Values of gap between filled and empty levels, maximum atomic spin moment and change in volume per atom are given for 13 point defects in crystals that contain fluorine. All were calculated with PBEsol in VASP 6.6.1.

| crystal | crystal structure | defect | gap between filled and empty levels (eV) | max. spin moment of an atom (μB) | change in volume (%) |
|---|---|---|---|---|---|
| NaF | rock salt | Pb-doped, cell of 32 atoms | 0.000 | 0.238 | 6.78 |
| KBe2BO3F2 | R32 | S-doped, cell of 36 atoms | 0.000 | 0.502 | 5.45 |
| AlF3 | ReO3 type | 11.1% Zn | 0.000 | 0.176 | 2.68 |
| AlTlF4 | I4/mcm | S-doped, cell of 24 atoms | 0.000 | 0.370 | 5.64 |
| Mg3ZnF8 | C2/m | 16.7% Na | 0.000 | 0.205 | 2.82 |
| Rb2MnF4 | I4/mmm | Au-doped, cell of 28 atoms | 0.000 | 4.483 | 5.85 |
| LiMnF3 | R-3 | Cd-doped, cell of 40 atoms | 0.000 | 4.533 | 4.43 |
| KBiF6 | P4_2/mcm | Sn-doped, cell of 32 atoms | 0.000 | 0.149 | -0.66 |
| Mg3NiF8 | P2/m | 12.5% O | 0.080 | 1.747 | 1.19 |
| Li4NF | I4_1/a | C-doped, cell of 48 atoms | 0.196 | 0.316 | 1.70 |
| NaCoF4 | Cmmm | 12.5% O | 0.272 | 3.065 | -1.22 |
| LiF | I4/mmm | 6.25% O, −1.6% biaxial strain in the (001) plane | 0.563 | 0.679 | 0.83 |
| Cs2PtF6 | P-3m1 | 25% Sr | 0.769 | 0.651 | -3.24 |

- Where the gap between filled and empty levels is larger, the change in volume per atom is mostly smaller.
- The tendency does not hold in every case. Compare C-doped Li4NF and Sn-doped KBiF6: the former has the larger gap between filled and empty levels (0.196 eV against 0.000 eV), but its change in volume per atom is larger (1.70 % against -0.66 %).
- Cs2PtF6 with 25% Sr has the smallest change in volume per atom in the table, at -3.24 %. The largest change in volume per atom, 6.78 %, is found for Pb-doped NaF.